## Maximum shift of a host atom and outward shift of the neighbours of point defects in crystals that contain silver

For 14 point defects in crystals that contain silver, the maximum shift of a host atom and outward shift of the neighbours were computed at the PBEsol level with VASP. The table gives the results.

```
crystal,crystal structure,defect,max. shift of a host atom (Å),mean outward shift of neighbours (Å)
Al6CoCu2Ag,P3m1,"Al vacancy (next to 1 Ag, 6 Al, 1 Co and 3 Cu), cell of 29 atoms",0.319,-0.095
AlAg,WC type,"Ag vacancy, cell of 35 atoms",0.088,-0.057
Cs2AgSbCl6,Fm-3m,"Ag-on-Cs antisite, cell of 30 atoms",0.959,-0.039
Ag,R-3m,"Ag vacancy (site 1 of 2), cell of 26 atoms",0.032,-0.029
KLiAgI3,Pmm2,"Li vacancy, cell of 23 atoms",0.312,-0.016
AgPt,R-3m,"Pt-on-Ag antisite, cell of 32 atoms",0.032,-0.011
InAgAu3,P3m1,"Au-on-Ag antisite, cell of 30 atoms",0.156,-0.004
TaNbAg2O6,R-3,"Nb-on-Ta antisite, cell of 40 atoms",0.006,-0.002
BaAgAs,P6_3/mmc,"Ag vacancy, cell of 23 atoms",0.089,0.013
MgAg2SiS4,I-4,"Si-on-S antisite, cell of 32 atoms",0.188,0.056
Ag2AuSn,P4/mmm,"Sn-on-Au antisite, cell of 32 atoms",0.101,0.061
Ag2S,Cmcm,"S-on-Ag antisite (3-fold site), −2.4% biaxial strain in the (001) plane, cell of 24 atoms",1.105,0.075
LiTa2AgO6,R3,"Ag-on-Li antisite, cell of 40 atoms",0.168,0.115
CuAgS,Cmcm,"S-on-Ag antisite, cell of 24 atoms",0.548,0.245
```

At the top of the maximum shift of a host atom range stands the S-on-Ag antisite in Ag2S with 1.105 Å. At the bottom stands the Nb-on-Ta antisite in TaNbAg2O6 with 0.006 Å. In these data, the outward shift of the neighbours does not follow the maximum shift of a host atom in any clear way.